This table collects 8 hydrogen vacancies together with their defect formation energy, outward shift of the neighbours and maximum shift of a host atom. The values come from calculations with SevenNet-l3i5, run in SevenNet.

| crystal | crystal structure | defect | defect formation energy (eV) | mean outward shift of neighbours (Å) | max. shift of a host atom (Å) |
|---|---|---|---|---|---|
| CsLiH4SO5 | Cm | H vacancy (site 2 of 3), cell of 23 atoms | 2.182 | 0.416 | 1.188 |
| CuAsH2O4 | Pna2_1 | H vacancy (site 2 of 2), cell of 31 atoms | 0.503 | 0.082 | 0.401 |
| NaBH4 | P4_2/nmc | H vacancy, cell of 23 atoms | 1.448 | 0.078 | 0.242 |
| SrHBr | P4/nmm | H vacancy, cell of 23 atoms | 0.629 | 0.144 | 0.147 |
| CaH2 | Pnma | H vacancy (11-fold site), cell of 47 atoms | 0.715 | 0.004 | 0.133 |
| AlHO2 | Pmn2_1 | H vacancy, cell of 31 atoms | 2.587 | 0.069 | 0.094 |
| TiH2 | fluorite | H vacancy, cell of 47 atoms | -0.027 | -0.029 | 0.029 |
| ThCu2H2 | P6/mmm | H vacancy, cell of 29 atoms | 0.428 | -0.014 | 0.026 |

Crystals with a larger maximum shift of a host atom mostly have a larger outward shift of the neighbours as well. The trend is not followed by the H vacancy in CuAsH2O4 and the H vacancy in SrHBr. The maximum shift of a host atom of the H vacancy in CuAsH2O4 is larger (0.401 Å, against 0.147 Å for the H vacancy in SrHBr), while the outward shift of the neighbours of the H vacancy in CuAsH2O4, at 0.082 Å, is smaller than the 0.144 Å of the H vacancy in SrHBr. The outward shift of the neighbours runs from -0.029 Å for the H vacancy in TiH2 up to 0.416 Å for the H vacancy in CsLiH4SO5. The crystals that contain oxygen, 3 in all, have a mean outward shift of the neighbours of 0.189 Å, while the other crystals have a mean of 0.037 Å. The defect energies are for neutral defects, with atoms exchanged with the pure elements.